The table collects calculated estimated Vickers hardness, minimum direct gap and density for 9 crystals that contain aluminium. The method was PBEsol, and the unnamed program.

| crystal | structure | estimated Vickers hardness (GPa) | minimum direct gap (eV) | density (g/cm³) |
|---|---|---|---|---|
| AlB2N3 | Cmc2_1 | 32.10 | 4.3 | 3.5 |
| Ga3AlN4 | Pm | 16.54 | 2.4 | 5.4 |
| Al3B2AsP4 | R3m | 8.64 | 0.7 | 2.9 |
| AlP | zinc blende | 6.90 | 3.1 | 2.4 |
| AlGaAsP | Pm | 6.79 | 1.3 | 3.9 |
| Al3AsP2 | Imm2 | 6.58 | 1.5 | 2.8 |
| AlAs | Pa-3 | 6.40 | 0.3 | 4.1 |
| Al4GaSb5 | I-4 | 4.44 | 1.2 | 4.5 |
| AlIn2Sb3 | Imm2 | 3.52 | 0.2 | 5.3 |

The highest estimated Vickers hardness in the table belongs to AlB2N3, at 32.10 GPa, and the lowest to AlIn2Sb3, at 3.52 GPa. There is a tendency for minimum direct gap and estimated Vickers hardness to go together: a larger minimum direct gap generally comes with a higher estimated Vickers hardness. An exception is Al3AsP2: its minimum direct gap is larger than that of Al3B2AsP4 (1.5 eV against 0.7 eV), yet its estimated Vickers hardness is lower (6.58 GPa against 8.64 GPa).